Crystals that contain platinum: Poisson's ratio, minimum optical phonon frequency and transverse speed of sound

This entry recorded the Poisson's ratio, minimum optical phonon frequency and transverse speed of sound of 12 crystals that contain platinum. All values were calculated at the PET-OMat-S level with UPET 0.3.1.

| crystal | structure | Poisson's ratio | min. optical phonon at Γ (cm⁻¹) | transverse speed of sound (km/s) |
|---|---|---|---|---|
| CoNi3Pt4Si8 | Pm | 0.32 | 49.0 | 2.732 |
| PdPtSi | P-62m | 0.37 | 42.6 | 2.053 |
| NiCu2Pt | Cmmm | 0.35 | 83.2 | 2.209 |
| NiPt3Si4 | Pm | 0.33 | 41.4 | 2.434 |
| Al2Ni2PtRu | P4mm | 0.35 | 104.3 | 2.547 |
| Al4Pt3Ir | R3 | 0.33 | 86.6 | 2.444 |
| MnCo2Pt | Pmm2 | 0.30 | 111.5 | 2.343 |
| MnFe6CoPt2 | P4mm | 0.32 | 57.0 | 2.586 |
| Al8Cu3Pt | C222 | 0.40 | 44.0 | 1.957 |
| NiPtSn2 | P-3m1 | 0.34 | 113.7 | 1.994 |
| FeNiPdPt | P2/m | 0.32 | 48.9 | 2.729 |
| MnFe6Pt | Cmmm | 0.31 | 120.1 | 2.579 |

The highest Poisson's ratio was calculated for Al8Cu3Pt, at 0.40, and the lowest Poisson's ratio for MnCo2Pt, at 0.30. A higher Poisson's ratio mostly went together with a lower transverse speed of sound. An exception was CoNi3Pt4Si8: its Poisson's ratio of 0.32 was higher than the 0.30 of MnCo2Pt, yet its transverse speed of sound, 2.732 km/s, was higher than that of MnCo2Pt, 2.343 km/s. For the 3 crystals that contain manganese, the mean Poisson's ratio came to 0.31. The remaining crystals averaged 0.35.